### Calculated minimum direct gap and lattice parameter a for crystals of space group R3m that contain sulfur

Listed here are 10 crystals of space group R3m that contain sulfur together with their minimum direct gap and lattice parameter a, each obtained from a PBEsol+D3(BJ) calculation in SIESTA 5.4.2.

```json
[
  {"crystal": "GaS", "minimum direct gap (eV)": 1.7, "a (Å)": 3.55},
  {"crystal": "Ga2SeS", "minimum direct gap (eV)": 1.2, "a (Å)": 3.66},
  {"crystal": "GaInS2", "minimum direct gap (eV)": 1.0, "a (Å)": 3.68},
  {"crystal": "Zn5Se2S3", "minimum direct gap (eV)": 1.8, "a (Å)": 3.83},
  {"crystal": "Zn3Cd2S5", "minimum direct gap (eV)": 1.6, "a (Å)": 3.89},
  {"crystal": "CdZnS2", "minimum direct gap (eV)": 1.5, "a (Å)": 3.92},
  {"crystal": "GaCuTeS", "minimum direct gap (eV)": 0.7, "a (Å)": 3.95},
  {"crystal": "Mg3BeHg3S7", "minimum direct gap (eV)": 0.7, "a (Å)": 3.95},
  {"crystal": "MgHgS2", "minimum direct gap (eV)": 0.9, "a (Å)": 4.09},
  {"crystal": "Mg4CdTeS4", "minimum direct gap (eV)": 0.7, "a (Å)": 4.11}
]
```

As a rule, though with exceptions, a crystal whose minimum direct gap is larger has a smaller lattice parameter a. Compare Zn5Se2S3 with Ga2SeS. The former has the larger minimum direct gap, 1.8 eV against 1.2 eV, but its lattice parameter a is larger, 3.83 Å against 3.66 Å. The lattice parameter a ranges from 3.55 Å for GaS to 4.11 Å for Mg4CdTeS4.